Data for crystals of space group I4/mcm: density, volume per atom and lattice parameter c

Listed below are the density, volume per atom and lattice parameter c of 7 crystals of space group I4/mcm. All values were obtained from calculations with vdW-DF-cx in VASP.

\begin{tabular}{lrrr}
\hline
crystal & density (g/cm³) & volume per atom (Å³) & c (Å) \\
\hline
In2Cu & 8.366 & 19.4 & 5.362 \\
RuGe2 & 8.726 & 15.6 & 5.510 \\
In2Pt & 11.588 & 20.3 & 5.523 \\
In2Co & 8.793 & 18.2 & 5.599 \\
In2Ir & 11.813 & 19.8 & 5.724 \\
RuSn2 & 9.693 & 19.3 & 5.725 \\
In2Rh & 9.376 & 19.6 & 5.783 \\
\hline
\end{tabular}

In this set, the volume per atom is largest for In2Pt and smallest for RuGe2, with values of 20.3 Å³ and 15.6 Å³. Crystals with a higher density mostly have a larger volume per atom as well. In2Co and In2Cu run against this tendency. Although In2Co has the higher density (8.793 g/cm³, compared with 8.366 g/cm³ for In2Cu), its volume per atom of 18.2 Å³ is smaller than the 19.4 Å³ of In2Cu. The density follows from two quantities, the mean atomic mass and the volume per atom. Their quotient, taken with u and Å³ and multiplied by 1.6605, is the density in g/cm³. Along In2Co 18.2 Å³, In2Rh 19.6 Å³, In2Ir 19.8 Å³, where only one element moves down its group, each step is accompanied by a rise in the volume per atom.